### A table of effective electron mass and band gap for crystals that contain zinc

Using SIESTA with LDA, the effective electron mass and band gap of 11 crystals that contain zinc were calculated, and they are listed in the following table. The crystal structures had been relaxed with PBE before these calculations. The mean atomic mass was not calculated with the method above. It follows from the chemical formula.

```
crystal	structure	electron mass (mₑ)	mean atomic mass (u)	band gap (eV)
MgZnSi2O6	R3	0.364	24.18	4.3
ZnSiN2	P2_1/c	0.335	30.37	3.3
Ca3ZnO4	Pm-3m	0.187	31.20	1.1
Zn3SiO5	P4/nmm	0.278	33.80	1.8
ZnGeO3	R-3	0.213	37.20	2.1
MgZnSn2O6	Pmc2_1	0.200	42.31	1.3
MgZn4S5	R3m	0.171	44.61	2.1
ZnSnO3	R-3	0.171	46.42	1.2
ZnIn2O4	spinel	0.160	51.29	1.1
Ba2ZnHgO4	P2	0.683	75.58	1.6
MgZn3Cd2Hg2Se8	Cm	0.042	92.39	0.4
```

The effective electron mass ranges from 0.042 mₑ for MgZn3Cd2Hg2Se8 to 0.683 mₑ for Ba2ZnHgO4. The effective electron mass and the band gap tend to rise together: a larger effective electron mass usually goes with a larger band gap. An exception is MgZnSn2O6, whose effective electron mass of 0.200 mₑ is larger than that of MgZn4S5 (0.171 mₑ), while its band gap, 1.3 eV, is smaller than that of MgZn4S5, 2.1 eV. The tendency also fails for Ba2ZnHgO4 and ZnGeO3. Although Ba2ZnHgO4 has the larger effective electron mass, 0.683 mₑ against 0.213 mₑ for ZnGeO3, its band gap of 1.6 eV is smaller than that of ZnGeO3, which is 2.1 eV. LDA usually gives band gaps that are smaller than the measured values.